The table lists the density and minimum optical phonon frequency of 10 crystals of three elements, as calculated with PET-MAD-S 1.6 in UPET.

```
crystal            density (g/cm³)  min. optical phonon at Γ (cm⁻¹)
WMoN2 (P-6m2)                 12.8                            92.40
K6I3N (Fm-3m)                  2.4                           -54.01
ZrMoS5 (I4mm)                  2.3                           -61.93
InBN2 (R-3m)                   7.0                          -549.17
Cd3BiAs (Cmme)                 7.2                           -51.73
VWO4 (I-4m2)                   8.0                           101.86
Ge3SnS4 (Pmmm)                 4.6                          -157.27
Li2CuBi (Heusler)              7.1                           -36.22
Sc2GeTe4 (I-4m2)               5.4                           -69.90
TiIrSi2 (Pmn2_1)               8.7                            32.27
```

The highest minimum optical phonon frequency in the table is found for VWO4 (101.86 cm⁻¹), the lowest for InBN2 (-549.17 cm⁻¹). The density mostly increases along with the minimum optical phonon frequency. An exception is K6I3N: its minimum optical phonon frequency is higher than that of InBN2 (-54.01 cm⁻¹ against -549.17 cm⁻¹), yet its density is lower (2.4 g/cm³ against 7.0 g/cm³). Imaginary phonon frequencies are listed as negative values. Where one occurs, the structure is not stable in the form given.